**Computed values: volume per atom and Young's modulus of crystals of space group Ama2 that contain zinc**

The table below lists the volume per atom and Young's modulus of 11 crystals of space group Ama2 that contain zinc, all calculated with PET-OMat-S in UPET 0.3.1. Remember that some of these crystals exist only on paper, and calculations of this kind do not show whether all of them can be made.

\begin{tabular}{lrr}
\hline
crystal & volume per atom (Å³) & Young's modulus (GPa) \\
\hline
VMnZn & 13.2 & 114 \\
MnZnW & 13.4 & 206 \\
TaMnZn & 14.1 & 181 \\
LaZnCo2Ni2 & 14.9 & 122 \\
NbV2Zn & 15.0 & 100 \\
HfMnZn & 15.1 & 144 \\
TiZnCu2Se2S2 & 20.8 & 47 \\
Zn4TeSe2S & 24.1 & 68 \\
ZnIn2S4 & 25.0 & 47 \\
Zn2GeSnAs4 & 25.1 & 74 \\
MgZnCd2Te4 & 34.1 & 38 \\
\hline
\end{tabular}

Among these crystals, MnZnW has the highest Young's modulus (206 GPa). The lowest value, 38 GPa, is found for MgZnCd2Te4. As a general pattern, the volume per atom tends to be smaller where the Young's modulus is higher. Some crystals may not follow it. Looking closely, Zn2GeSnAs4 and TiZnCu2Se2S2 do not fit the pattern. The Young's modulus is 74 GPa for Zn2GeSnAs4 and 47 GPa for TiZnCu2Se2S2, while the volume per atom is 25.1 Å³ for Zn2GeSnAs4 and 20.8 Å³ for TiZnCu2Se2S2, so the volume per atom of Zn2GeSnAs4 is larger. For a further exception, take TaMnZn and VMnZn. You would expect TaMnZn, with the higher Young's modulus of 181 GPa against 114 GPa, to follow the trend. Its volume per atom, however, is larger: 14.1 Å³ for TaMnZn compared with 13.2 Å³ for VMnZn.